## Crystals that contain caesium and their band gap and effective electron mass

Below are the band gap and effective electron mass of 11 crystals that contain caesium. All values come from mBJ calculations run in VASP. As input, the calculations used structures previously relaxed with r2SCAN.

```
crystal                    band gap (eV)  electron mass (mₑ)
Cs2Se3 (Cmc2_1)                      1.6               0.629
Cs2NaAlF6 (Fm-3m)                   10.3               0.766
Cs2Te3 (Cmc2_1)                      1.0               0.440
CsLiZnF4 (P4/mmm)                    6.8               0.655
CsCdP (P4/nmm)                       1.2               0.309
Cs4TeSe5 (Cm)                        1.5               0.607
CsLuTi2O6 (Amm2)                     3.3               2.041
CsHgF3 (cubic perovskite)            2.9               0.467
Cs3Bi (Fm-3m)                        1.1               0.204
Cs2SnPbF6 (P4/mmm)                   2.9               0.468
Cs4Te3Se3 (P1)                       1.3               0.516
```

Crystals with a larger band gap mostly have a larger effective electron mass as well, though not in every case. The trend does not hold for CsHgF3 and Cs4TeSe5. Although CsHgF3 has the larger band gap (2.9 eV against 1.5 eV), its effective electron mass is smaller: 0.467 mₑ against 0.607 mₑ. For effective electron mass, the range runs from 0.204 mₑ for Cs3Bi up to 2.041 mₑ for CsLuTi2O6.